**Calculated outward shift of the neighbours, maximum shift of a host atom and defect formation energy for point defects in crystals that contain arsenic**

This table covers 15 point defects in crystals that contain arsenic. Its columns give the outward shift of the neighbours, maximum shift of a host atom and defect formation energy. The numbers come from LDA calculations run in CP2K.

| crystal | crystal structure | defect | mean outward shift of neighbours (Å) | max. shift of a host atom (Å) | defect formation energy (eV) |
|---|---|---|---|---|---|
| AlIn4As4P | Cm | Al-on-In antisite (site 2 of 4), cell of 30 atoms | −0.14 | 0.14 | −0.56 |
| NiAs | NiAs type | Ni vacancy, cell of 31 atoms | −0.05 | 0.11 | 0.85 |
| Ga2InAsP2 | Cm | In vacancy, cell of 35 atoms | −0.27 | 0.31 | 3.88 |
| Ge2SbAsTe5 | P3m1 | As-on-Ge antisite (site 2 of 2), cell of 36 atoms | −0.01 | 0.07 | 0.59 |
| AlGa2BAs4 | P3m1 | B-on-Ga antisite (site 1 of 2), cell of 32 atoms | −0.25 | 0.29 | 1.24 |
| Ga2In2AsP3 | R3m | In-on-Ga antisite (next to 1 As and 3 P), cell of 32 atoms | 0.12 | 0.16 | 0.23 |
| Al3BAs2P2 | P3m1 | P vacancy (next to 4 Al), cell of 31 atoms | −0.18 | 0.27 | 3.91 |
| Al3SbAs2 | Imm2 | As-on-Al antisite (next to 2 As and 2 Sb), cell of 30 atoms | 0.12 | 0.19 | 1.96 |
| GaAs | zinc blende | As-on-Ga antisite, cell of 32 atoms | 0.13 | 0.13 | 2.83 |
| GaAlAs2 | Cm | As vacancy (site 4 of 4), cell of 35 atoms | −0.24 | 0.44 | 3.67 |
| AlGa2SbAs2 | Imm2 | Al vacancy, cell of 29 atoms | −0.34 | 0.51 | 2.47 |
| Al5InAs6 | P3m1 | Al vacancy (site 3 of 5), cell of 47 atoms | −0.15 | 0.30 | 4.00 |
| AlInAs2 | P-4m2 | As-on-Al antisite, +2% biaxial strain in the (001) plane, cell of 32 atoms | 0.12 | 0.13 | 2.09 |
| Al12Sb2AsP9 | Cm | P-on-Al antisite (site 8 of 8), cell of 24 atoms | 0.03 | 0.10 | 2.92 |
| Ga2SbAs | P-4m2 | Sb-on-As antisite, cell of 32 atoms | 0.12 | 0.13 | 0.35 |

The outward shift of the neighbours is largest for the As-on-Ga antisite in GaAs. Its value is 0.13 Å. The outward shift of the neighbours is smallest for the Al vacancy in AlGa2SbAs2. Its value is −0.34 Å. There is a tendency in the table. Crystals with a larger outward shift of the neighbours generally show a smaller maximum shift of a host atom. It holds for most crystals, but not necessarily for all. Be careful with this trend. For the In-on-Ga antisite in Ga2In2AsP3, the outward shift of the neighbours is 0.12 Å and the maximum shift of a host atom is 0.16 Å. For the Ni vacancy in NiAs, the outward shift of the neighbours is −0.05 Å and the maximum shift of a host atom is 0.11 Å. Here the larger outward shift of the neighbours comes with a maximum shift of a host atom that is larger.

All defects here are neutral. Their energies assume that atoms are exchanged with the pure elements.